# Results for crystals of space group I4/mmm that contain oxygen: net spin moments per atom

For 10 crystals of space group I4/mmm that contain oxygen, I calculated the net spin moments per atom with PBE in SIESTA 5.4.2, and the results are in the table below. All structures had been relaxed beforehand with PBEsol. The average atomic mass column needs no calculation beyond the formula itself. One caveat: calculations like these can't show that every crystal here can be made, and some exist only on paper.

| crystal | mean atomic mass (u) | net moment per atom (μB) |
|---|---|---|
| Fe2CoO3 | 36.44 | 1.83 |
| Sr4MgTi3O10 | 37.69 | 0.04 |
| Sr2CrO4 | 41.60 | 0.28 |
| Sr2MnO4 | 42.02 | 0.00 |
| Ba2Sc2MnO6 | 46.86 | 0.35 |
| Sr2RhO4 | 48.88 | 0.12 |
| La2CoO4 | 57.25 | 0.25 |
| Ba2MnIn2O6 | 59.57 | 0.37 |
| Ba2La2MnO6 | 63.95 | 0.36 |
| K3Re2Br10O | 81.55 | 0.17 |

Looking at net spin moment per atom, Fe2CoO3 comes out highest at 1.83 μB and Sr2MnO4 lowest at 0.00 μB. I can't see any clear relation between the mean atomic mass and the net spin moment per atom in this table.